This table covers 10 films with (11-20) faces. It gives their work function and surface energy, calculated with PBEsol. The program was the unnamed code.

| crystal | crystal structure | film | work function (eV) | surface energy (J/m²) |
|---|---|---|---|---|
| NbMoN2(11-20) | P-6m2 | 5.8 Å | 4.27 | 2.55 |
| ZrTiVN3(11-20) | P3m1 | 9.1 Å | 3.07 | 2.50 |
| Co6Cu(11-20) | R-3m | 3.7 Å | 4.47 | 2.78 |
| TiV2C2(11-20) | R-3m | 5.9 Å | 3.67 | 3.55 |
| V6Mo(11-20) | R-3 | 5.6 Å | 4.24 | 3.22 |
| SrPdAs(11-20) | P6_3/mmc | 8.5 Å | 3.77 | 1.08 |
| HfTaNbC3(11-20) | P3m1 | 4.8 Å | 3.91 | 3.80 |
| Cd4TeS3(11-20) | R-3m | 9.7 Å | 4.86 | 0.60 |
| SiC(11-20) | R-3m | 13.9 Å | 4.87 | 2.61 |
| Zr2CS(11-20) | P6_3/mmc | 8.5 Å | 3.25 | 2.48 |

Sorting by work function gives no clear order in the surface energy. The highest surface energy belongs to HfTaNbC3(11-20), at 3.80 J/m². The lowest surface energy belongs to Cd4TeS3(11-20), at 0.60 J/m². Compare Cd4TeS3(11-20) and SiC(11-20). Work function: 4.86 eV and 4.87 eV. Surface energy: 0.60 J/m² and 2.61 J/m². Similar work function, different surface energy.